## Table of band gap and effective electron mass for crystals that contain zirconium

For 10 crystals that contain zirconium, I calculated the band gap and effective electron mass with r2SCAN+rVV10 in VASP 6.6.1, and the results are in the table below. Before these calculations, I relaxed the structures with PBE+D3(BJ). As for the mean atomic mass, that is taken from the formula rather than calculated.

| crystal | structure | mean atomic mass (u) | band gap (eV) | electron mass (mₑ) |
|---|---|---|---|---|
| ZrHf3Se2S6 | Pm | 81.4 | 0.860 | 0.506 |
| ZrHf2Se2S4 | P3m1 | 81.6 | 0.710 | 0.551 |
| ZrSn4Se10 | P-3m1 | 90.4 | 0.528 | 0.402 |
| Zr2Hf2SnS10 | P-3m1 | 65.2 | 1.050 | 0.638 |
| ZrSn4Se2S8 | P3m1 | 65.4 | 0.820 | 0.586 |
| Zr2SeS3 | P3m1 | 59.6 | 0.760 | 0.656 |
| ZrPtS4 | C2/m | 69.1 | 0.592 | 0.391 |
| ZrPbBr2O2 | P4mm | 81.7 | 2.143 | 1.186 |
| Zr2Se3S | P3m1 | 75.2 | 0.447 | 0.468 |
| ZrHfI2N2 | R3m | 91.9 | 1.016 | 0.865 |

There is a tendency for a larger band gap to come with a larger effective electron mass. ZrHf3Se2S6 doesn't follow this. Its band gap is larger than that of Zr2SeS3 (0.860 eV against 0.760 eV), yet its effective electron mass, 0.506 mₑ, is smaller than the 0.656 mₑ of Zr2SeS3. The largest effective electron mass belongs to ZrPbBr2O2 (1.186 mₑ), while ZrPtS4 has the smallest (0.391 mₑ).